Consider the 7 crystals of three elements in the table below, whose mean nearest-neighbour distance and band gap have been obtained from MS1 calculations run in VASP. The mean atomic mass is fixed by the formula, so it is not among the calculated results.

```
crystal                mean nearest-neighbour distance (Å)  mean atomic mass (u)  band gap (eV)
LiMgN (half-Heusler)                                2.1425                  15.1            2.9
Sc3GaN4 (Cmmm)                                      2.2064                  32.6            1.0
ZrTaC2 (P-3m1)                                      2.2729                  74.0            0.0
Al2RhRu (Heusler)                                   2.5770                  64.5            0.0
LiMgP (half-Heusler)                                2.5854                  20.7            2.1
LiMgAs (half-Heusler)                               2.6707                  35.4            1.8
Ta3NbRh12 (Im-3m)                                   2.7233                 116.9            0.0
```

The band gap decreases steadily through the series LiMgN 2.9 eV, LiMgP 2.1 eV, LiMgAs 1.8 eV, in which one element descends its group of the periodic table. As a rule, though not without exceptions, a higher mean atomic mass goes together with a smaller band gap in this table. LiMgAs and Sc3GaN4 go against this tendency. LiMgAs has the higher mean atomic mass (35.4 u against 32.6 u), yet its band gap is larger: 1.8 eV against 1.0 eV. For the 3 crystals that contain magnesium, the band gap averages 2.3 eV, whereas the remaining crystals have a mean of 0.2 eV.